## Surface energy, band gap and electron affinity calculated for films with (110) faces

A table of 9 films with (110) faces is given below, with the surface energy, band gap and electron affinity of each. These quantities were computed with PBE, and CP2K 2026.2 was used for the calculations.

| crystal | crystal structure | film | surface energy (J/m²) | band gap (eV) | electron affinity (eV) |
|---|---|---|---|---|---|
| K2SiF6(110) | Fm-3m | 11.7 Å | 0.19 | 6.734 | 1.63 |
| AgInTe2(110) | I-42d | 4.5 Å | 0.20 | 1.512 | 3.91 |
| Rb2KScH6(110) | Fm-3m | 6.5 Å | 0.26 | 3.025 | 1.40 |
| InCuSe2(110) | I-42d | 4.2 Å | 0.28 | 1.232 | 4.07 |
| PtSnSe4(110) | Imma | 10.9 Å | 0.41 | 0.404 | 5.06 |
| In2Ge2O7(110) | C2/m | 16.0 Å | 0.77 | 1.387 | 5.96 |
| InN(110) | zinc blende | 7.1 Å | 1.26 | 0.619 | 4.66 |
| BP(110) | zinc blende | 19.2 Å | 1.98 | 0.458 | 5.12 |
| BN(110) | zinc blende | 11.5 Å | 2.85 | 2.510 | 4.26 |

- Of all crystals in the table, K2SiF6(110) has the largest band gap, 6.734 eV, while PtSnSe4(110) has the smallest band gap, 0.404 eV.
- As a rule, crystals with a larger band gap are seen to have a smaller electron affinity, although there are exceptions.
- The trend does not hold everywhere. Compared with PtSnSe4(110), In2Ge2O7(110) has a larger band gap (1.387 eV against 0.404 eV), but its electron affinity is larger (5.96 eV against 5.06 eV).